### Table of point defects in crystals that contain sulfur: distance to the site's neighbours, change in volume per atom and substitution energy

The table lists the distance to the site's neighbours, change in volume per atom and substitution energy of 10 point defects in crystals that contain sulfur. All values were calculated with rev-vdW-DF2 in VASP 6.6.1.

```
crystal    crystal structure                      defect  mean distance to neighbours (Å)  change in volume (%)  substitution energy (eV)
TiMoS4                 P-6m2  Bi-doped, cell of 24 atoms                           2.6645                  5.85                      5.23
GaInSeS                  R3m   N-doped, cell of 32 atoms                           2.1358                 -2.13                      2.74
NbW2MoS8                Pmm2  Fe-doped, cell of 24 atoms                           2.3443                 -1.15                      2.54
TaMoSe2S2              P-6m2   P-doped, cell of 24 atoms                           2.4675                 -0.22                      2.11
NbSnS4                  P3m1  In-doped, cell of 24 atoms                           2.6232                  3.45                      2.06
GaS                 P6_3/mmc   P-doped, cell of 32 atoms                           2.3088                 -0.50                      1.91
WMoTe2S2               P-6m2  Cl-doped, cell of 24 atoms                           2.5526                  1.13                      0.88
Pd2Se3S                 P2_1  Te-doped, cell of 24 atoms                           2.6028                  1.82                      0.26
PtSeS                   P3m1  Cl-doped, cell of 36 atoms                           2.5700                  0.12                      0.23
HfVS4                  P-3m1  Nb-doped, cell of 24 atoms                           2.4760                  1.90                     -0.78
```

Of all entries, the distance to the site's neighbours of Bi-doped TiMoS4 is largest (2.6645 Å). That of N-doped GaInSeS is smallest (2.1358 Å). The distance to the site's neighbours and the change in volume per atom tend to rise together. A larger distance to the site's neighbours is mostly found with a larger change in volume per atom. Against this tendency, the change in volume per atom of Cl-doped PtSeS (0.12 %) is smaller than that of Nb-doped HfVS4 (1.90 %), although Cl-doped PtSeS has a larger distance to the site's neighbours (2.5700 Å against 2.4760 Å).